Mean nearest-neighbour distance, band gap, surface energy and ionisation energy of films that contain oxygen

Calculated mean nearest-neighbour distance, band gap, surface energy and ionisation energy are given for 6 films that contain oxygen. The calculations were done with vdW-DF-C09 in SIESTA.

| crystal | crystal structure | film | mean nearest-neighbour distance (Å) | band gap (eV) | surface energy (J/m²) | ionisation energy (eV) |
|---|---|---|---|---|---|---|
| MgZnO2(110) | P4/mmm | 10.7 Å | 2.118 | 1.45 | 1.24 | 4.58 |
| NaClO3(001) | P2_1/m | 6.2 Å | 1.731 | 4.97 | 0.34 | 6.63 |
| LaCuSeO(100) | P4/nmm | 4.0 Å | 2.371 | 1.33 | 1.03 | 4.35 |
| Lu2O3(10-11) | P-3m1 | 8.1 Å | 2.196 | 3.53 | 1.34 | 5.51 |
| LaTaO4(010) | P2/c | 11.3 Å | 1.988 | 3.79 | 0.94 | 6.71 |
| LaYO3(010) | P2_1/m | 5.6 Å | 2.210 | 2.86 | 1.56 | 3.74 |

The ionisation energy and the surface energy tend to move in opposite directions. A higher ionisation energy is mostly found with a lower surface energy. One exception is Lu2O3(10-11) compared with LaCuSeO(100): Lu2O3(10-11) has the higher ionisation energy of the two (5.51 eV against 4.35 eV), yet its surface energy is higher (1.34 J/m² against 1.03 J/m²). Nearly equal ionisation energy does not mean equal surface energy here. NaClO3(001) has 6.63 eV and 0.34 J/m². LaTaO4(010) has 6.71 eV and 0.94 J/m². The surface energy ranges from 0.34 J/m² for NaClO3(001) to 1.56 J/m² for LaYO3(010).